**Crystals that contain tungsten: densities**

The table below gives the densities of 7 crystals that contain tungsten, calculated with r2SCAN+D3(BJ) in VASP. The mean atomic mass is not a calculated result but follows directly from the chemical formula.

| crystal | density (g/cm³) | mean atomic mass (u) |
|---|---|---|
| WMoSe2S2 (P3m1) | 7.262 | 84 |
| ZrTaW2SeS7 (Pm) | 6.630 | 79 |
| WMoSe4 (P-3m1) | 8.041 | 99 |
| TaNbW2Se7S (Pm) | 8.078 | 102 |
| NbReW2S8 (Pmm2) | 6.960 | 75 |
| W3SnTe5Se3 (Pm) | 8.556 | 129 |
| W2TeSeS2 (P3m1) | 8.752 | 106 |

The highest density in the table belongs to W2TeSeS2 (8.752 g/cm³). The lowest density belongs to ZrTaW2SeS7 (6.630 g/cm³). As a rule, though not without exceptions, the crystals with a higher density are also those with a higher mean atomic mass.

An exception is NbReW2S8 compared with ZrTaW2SeS7: although the density of NbReW2S8 is higher (6.960 g/cm³ against 6.630 g/cm³), its mean atomic mass is lower (75 u against 79 u). ZrTaW2SeS7 has heavier atoms than NbReW2S8, yet each occupies 19.7 Å³ on average against 18.0 Å³. This larger volume per atom accounts for its lower density.